The table below lists density, formation energy and effective hole mass for 6 crystals that contain strontium, all calculated with LDA in VASP 6.6.1.

| crystal | structure | density (g/cm³) | formation energy (eV/atom) | hole mass (mₑ) |
|---|---|---|---|---|
| SrLi2TaNbO7 | P4/mmm | 5.863 | -3.0629 | 1.709 |
| Sr2CaZr3O9 | Cmmm | 5.119 | -3.6092 | 1.237 |
| SrZr2PbO6 | Amm2 | 6.794 | -3.2458 | 1.496 |
| SrSnO3 | P4/mbm | 6.528 | -2.6281 | 0.943 |
| SrLi2TaNbO7 | I4mm | 5.863 | -3.0636 | 1.492 |
| SrTiAl2O6 | R32 | 4.858 | -3.2479 | 1.312 |

There is no obvious pattern connecting effective hole mass with density in the table. The largest effective hole mass in the table belongs to SrLi2TaNbO7 (P4/mmm), at 1.709 mₑ, and the smallest to SrSnO3, at 0.943 mₑ.